**Table of volume per atom and bulk modulus for crystals that contain silicon**

The 16 crystals that contain silicon in the table come with their volume per atom and bulk modulus. These are PET-OMat-S results from UPET.

```
crystal      structure  volume per atom (Å³)  bulk modulus (GPa)
Si3Sn3N8            R3                 12.46               171.1
NiRu3Si8         Pm-3m                 14.82               160.0
TiMoSi2         Pmn2_1                 14.52               170.9
Ce2Al2SiGe        Imm2                 21.81                75.3
MgCu2SiS4        I-42m                 18.93                75.8
NbW2Si3Ge3        I4mm                 14.89               172.9
SiGeO4           F-43m                 19.17               126.9
CoNiSiGe        Pmc2_1                 12.69               161.0
Ti3Co2Si3         Cmcm                 13.63               165.8
ZrHfTi2Si8        C222                 15.40               128.6
TiNbSi3Ge         C222                 14.94               150.4
FeMoSi2           P2_1                 12.95               191.4
Ti2VMoSi4         Pmm2                 14.53               154.7
Hf2Ti5IrSi8         Pm                 15.33               152.4
Pd3PtSi4            Pm                 15.15               150.5
YCd2Si2          P-3m1                 22.49                65.6
```

Of all entries, FeMoSi2 has the highest bulk modulus, 191.4 GPa. YCd2Si2 has the lowest one, 65.6 GPa. On the whole, the volume per atom is smaller in crystals whose bulk modulus is higher. Compare NbW2Si3Ge3 (bulk modulus 172.9 GPa, volume per atom 14.89 Å³) with CoNiSiGe (bulk modulus 161.0 GPa, volume per atom 12.69 Å³). Here the crystal with the higher bulk modulus has the larger volume per atom. The 3 crystals that contain molybdenum have a mean bulk modulus of 172.3 GPa. The others average 135.1 GPa.